Crystals of space group P-6m2 that contain iridium compared by density and volume per atom

Each row is one of 8 crystals of space group P-6m2 that contain iridium. The columns give density and volume per atom. Every value was calculated with SevenNet-0, using SevenNet 0.13.0.

| crystal | density (g/cm³) | volume per atom (Å³) |
|---|---|---|
| Mn3Al3Ir2 | 8.4 | 15.5 |
| Co3Ir | 12.6 | 12.2 |
| NbIr6Mo | 18.6 | 15.0 |
| IrRu5 | 13.7 | 14.1 |
| Cu7Ir | 9.8 | 13.5 |
| Ir3Ru7 | 15.0 | 14.2 |
| PdIrRu2Si2 | 11.2 | 13.7 |
| Cu6PtIr3 | 14.2 | 13.5 |

There is no clear pattern between the volume per atom and the density in this data. Density equals mean atomic mass over volume per atom. Mass in u over volume in Å³, times 1.6605, gives g/cm³. The volume per atom spans from 12.2 Å³ for Co3Ir to 15.5 Å³ for Mn3Al3Ir2.